## Volume per atom and net spin moment per atom of crystals of four elements

Calculations with PBE+U in VASP provided the volume per atom and net spin moment per atom of the 10 crystals of four elements in the table. The mean atomic mass is not a calculated result but follows directly from the chemical formula.

| crystal | mean atomic mass (u) | volume per atom (Å³) | net moment per atom (μB) |
|---|---|---|---|
| Li4Mn5Fe3O16 (Cm) | 26 | 10.2 | 1.107 |
| LiCo2Rh3O8 (R3m) | 40 | 10.8 | 0.145 |
| Mg2Ta2Ni2O9 (P-3c1) | 45 | 11.0 | 0.000 |
| NaLiCoF4 (P4_122) | 24 | 12.6 | 0.000 |
| VFe2Ag3O6 (C2/m) | 49 | 12.9 | 0.000 |
| MgNiAg2F7 (Imma) | 39 | 13.1 | 0.000 |
| NaCoS2O8 (Pnnm) | 23 | 13.2 | 0.167 |
| Ba2NbFeO6 (Fm-3m) | 52 | 13.8 | 0.000 |
| CsMn2InF10 (Pmma) | 39 | 14.6 | 0.571 |
| Ba4La2Fe7O15 (Cmmm) | 52 | 14.9 | 1.071 |

The data give no indication of a systematic dependence of the mean atomic mass on the net spin moment per atom. The 4 crystals that contain iron have a mean net spin moment per atom of 0.544 μB, compared with 0.147 μB for the others. Whether each of these crystals can be made is not determined by these calculations, and some are known only on paper.